Point defects in crystals that contain oxygen and their change in volume per atom and maximum gap near the Fermi level

The table lists the change in volume per atom and maximum gap near the Fermi level of 16 point defects in crystals that contain oxygen, as calculated with PBEsol in VASP 6.6.1.

| crystal | crystal structure | defect | change in volume (%) | max. gap near the Fermi level (eV) |
|---|---|---|---|---|
| AlPO4 | I-4 | B-doped, cell of 30 atoms | −9.2 | 5.94 |
| BeO | P4_2/mnm | Zn-doped, cell of 32 atoms | 4.0 | 5.84 |
| MgO | rock salt | Lu-doped, cell of 54 atoms | 3.6 | 4.28 |
| Zr2HfSiO8 | I-4 | Al-doped, cell of 48 atoms | 0.4 | 4.14 |
| TiO2 | Pbcn | 12.5% Ga | 0.4 | 2.40 |
| ScInO3 | R-3 | 8.33% Cl | 6.9 | 2.23 |
| HfTi3O8 | P2/m | 12.5% Cl | 9.1 | 1.99 |
| TaVO5 | P4/nmm | Ti-doped, cell of 28 atoms | 1.1 | 1.96 |
| MgZnO2 | Cm | Ga-doped, cell of 36 atoms | 0.8 | 1.80 |
| NbNO | P2_1/c | F-doped, cell of 24 atoms | 0.5 | 1.56 |
| MgZn2O3 | P31m | Al-doped, cell of 36 atoms | 0.0 | 1.30 |
| GeSn3O8 | Pmmm | Al-doped, cell of 24 atoms | −2.9 | 1.20 |
| Mg3Zn2O5 | R-3m | P-doped, cell of 40 atoms | 4.5 | 1.11 |
| Sr2GaSbO6 | P4/mbm | Pb-doped, cell of 40 atoms | 5.0 | 0.79 |
| InNi2SbO6 | R3 | Ti-doped, cell of 40 atoms | −0.8 | 0.26 |
| CuRhO2 | R-3m | 25% Pd | 1.3 | 0.23 |

The maximum gap near the Fermi level and the change in volume per atom vary largely independently of each other in the table. The largest maximum gap near the Fermi level in the table is found for B-doped AlPO4 (5.94 eV), the smallest for CuRhO2 with 25% Pd (0.23 eV). Although the maximum gap near the Fermi level is almost equal for B-doped AlPO4 (5.94 eV) and Zn-doped BeO (5.84 eV), the change in volume per atom differs markedly, being −9.2 % and 4.0 % respectively.